### Density, Poisson's ratio, elastic constant C13 and band gap for a set of crystals of two elements

The following 6 crystals of two elements were calculated with LDA in CP2K, and the table gives their density, Poisson's ratio, elastic constant C13 and band gap.

```
crystal            density (g/cm³)  Poisson's ratio  C13 (GPa)  band gap (eV)
MgB2 (P6/mmm)                2.715           0.1740         32            0.0
SnSe2 (CdI2 type)            6.202           0.2693         23            0.2
GaTe (P-6m2)                 5.604           0.2414         12            0.2
VI2 (CdI2 type)              5.650           0.2569         11            0.7
VBr2 (CdI2 type)             4.970           0.2739         15            0.8
ZnI2 (P4_2/nmc)              5.184           0.2831         11            2.2
```

Crystals with a higher elastic constant C13 tend to have a smaller band gap, though not in every case. VBr2 and GaTe do not follow this tendency. VBr2 has the higher elastic constant C13 (15 GPa against 12 GPa), but its band gap (0.8 eV) is larger than that of GaTe (0.2 eV).